For 12 sheets that contain molybdenum, the electron affinity, band gap and ionisation energy were calculated with HSE06@PBE, using GPAW, and are listed in the table. All geometries had been relaxed with r2SCAN+D3(BJ) prior to the calculations reported here.

| crystal | form | electron affinity (eV) | band gap (eV) | ionisation energy (eV) |
|---|---|---|---|---|
| WMoTe4 | single layer | 3.35 | 1.55 | 4.892 |
| WMoSe4 | single layer | 3.37 | 1.96 | 5.338 |
| WMo2Se6 | single layer | 3.40 | 1.97 | 5.364 |
| Mo2Se3S | 2 layers | 3.49 | 1.59 | 5.075 |
| W2MoSe2S4 | single layer | 3.53 | 2.17 | 5.691 |
| MoSe2 | 2 layers | 3.56 | 1.71 | 5.277 |
| WMoSe2S2 | 5 layers | 3.75 | 1.42 | 5.166 |
| MoSeS | 4 layers | 3.77 | 1.49 | 5.256 |
| WMo3S8 | single layer | 3.80 | 2.28 | 6.080 |
| MoS2 | 4 layers | 3.92 | 1.54 | 5.472 |
| CdMoTeO6 | 2 layers | 4.29 | 4.57 | 8.864 |
| ZrMo2O8 | single layer | 4.89 | 5.10 | 9.988 |

In most cases, a crystal whose electron affinity is larger also has a higher ionisation energy. The trend does not hold for WMoSe2S2 and WMo2Se6. Although WMoSe2S2 has a larger electron affinity (3.75 eV versus 3.40 eV), its ionisation energy is lower, at 5.166 eV compared with 5.364 eV. Of all entries, WMoTe4 shows the smallest electron affinity, 3.35 eV, while ZrMo2O8 shows the largest, 4.89 eV.